Table of calculated surface energy and mean nearest-neighbour distance: films that contain indium

The table collects the calculated surface energy and mean nearest-neighbour distance of 19 films that contain indium, obtained with PET-MAD-S 1.6 as implemented in UPET.

| crystal | crystal structure | film | surface energy (J/m²) | mean nearest-neighbour distance (Å) |
|---|---|---|---|---|
| In2Bi(11-20) | P-6m2 | 10.9 Å | 0.288 | 3.189 |
| InAg(11-20) | P3m1 | 8.2 Å | 0.508 | 2.818 |
| Al2In(10-10) | CdI2 type | 13.3 Å | 0.422 | 2.809 |
| GaInSe2(110) | P4/mmm | 8.5 Å | 0.317 | 2.803 |
| GaIn2BiSb2(010) | Imm2 | 9.2 Å | 0.437 | 2.769 |
| LuInCu2(110) | Heusler | 7.0 Å | 1.412 | 2.762 |
| In4CuAu(100) | I422 | 6.8 Å | 0.564 | 2.734 |
| GaIn2Sb3(010) | Imm2 | 13.5 Å | 0.477 | 2.726 |
| Ga2InSb3(010) | Imm2 | 13.5 Å | 0.527 | 2.674 |
| InCuTe2(11-20) | P3m1 | 8.8 Å | 0.301 | 2.616 |
| In5As4P(11-20) | R3m | 6.4 Å | 0.651 | 2.601 |
| AlInAs2(11-20) | R3m | 8.3 Å | 0.652 | 2.483 |
| Ga3In2As5(11-20) | R3m | 4.1 Å | 0.495 | 2.465 |
| Ga3InAs4(010) | Cm | 6.2 Å | 0.597 | 2.459 |
| Al2GaIn2As5(010) | Cm | 4.2 Å | 0.563 | 2.441 |
| Al2InAs2P(100) | I-4m2 | 8.1 Å | 0.754 | 2.432 |
| AlInP2(11-20) | R3m | 4.0 Å | 0.667 | 2.347 |
| Sc2InN3(100) | C2/m | 14.4 Å | 2.414 | 2.205 |
| GaInF6(11-20) | R-3 | 10.3 Å | 0.832 | 1.884 |

The largest mean nearest-neighbour distance in the table is found for In2Bi(11-20) (3.189 Å), and the smallest mean nearest-neighbour distance for GaInF6(11-20) (1.884 Å). In most cases, the mean nearest-neighbour distance is smaller where the surface energy is higher. One deviation is seen for LuInCu2(110) compared with Al2GaIn2As5(010): the surface energy is higher for LuInCu2(110) (1.412 J/m²) than for Al2GaIn2As5(010) (0.563 J/m²), whereas the mean nearest-neighbour distance of LuInCu2(110) (2.762 Å) is larger than that of Al2GaIn2As5(010) (2.441 Å).